Each of the 8 point defects in crystals that contain silicon in the table has its density of states near the Fermi level, distance to the site's neighbours and change in volume per atom listed, as calculated with r2SCAN in the unnamed code.

```
crystal    crystal structure                      defect  DOS within 0.4 eV of the Fermi level (states/eV per atom)  mean distance to neighbours (Å)  change in volume (%)
Ta2Si                 I4/mcm  Au-doped, cell of 24 atoms                                                        0.6                           2.6777                 1.777
HfNi2Si2              I4/mmm  As-doped, cell of 45 atoms                                                        0.5                           2.3134                 0.441
ZrTiSi2               Pmc2_1  As-doped, cell of 32 atoms                                                        0.4                           2.6855                 0.359
Ti4Si5Ge3                 C2  Sb-doped, cell of 36 atoms                                                        0.3                           2.7857                 1.464
HfTiSi2               Pmn2_1                      25% Zr                                                        0.3                           2.7519                 0.585
CoPtSi4                 R-3m  Fe-doped, cell of 24 atoms                                                        0.2                           2.3034                −0.074
NiSi2               fluorite  Co-doped, cell of 24 atoms                                                        0.2                           2.2973                −1.228
ZnSiAs2                  R3m                    7.69% Ga                                                        0.1                           2.4332                 0.249
```

Of all entries, Au-doped Ta2Si has the largest change in volume per atom (1.777 %) and Co-doped NiSi2 the smallest change in volume per atom (−1.228 %). Crystals with a larger change in volume per atom mostly have a larger distance to the site's neighbours as well. An exception appears with Au-doped Ta2Si (change in volume per atom 1.777 %, distance to the site's neighbours 2.6777 Å) and HfTiSi2 with 25% Zr (change in volume per atom 0.585 %, distance to the site's neighbours 2.7519 Å): the crystal with the larger change in volume per atom, Au-doped Ta2Si, has the smaller distance to the site's neighbours.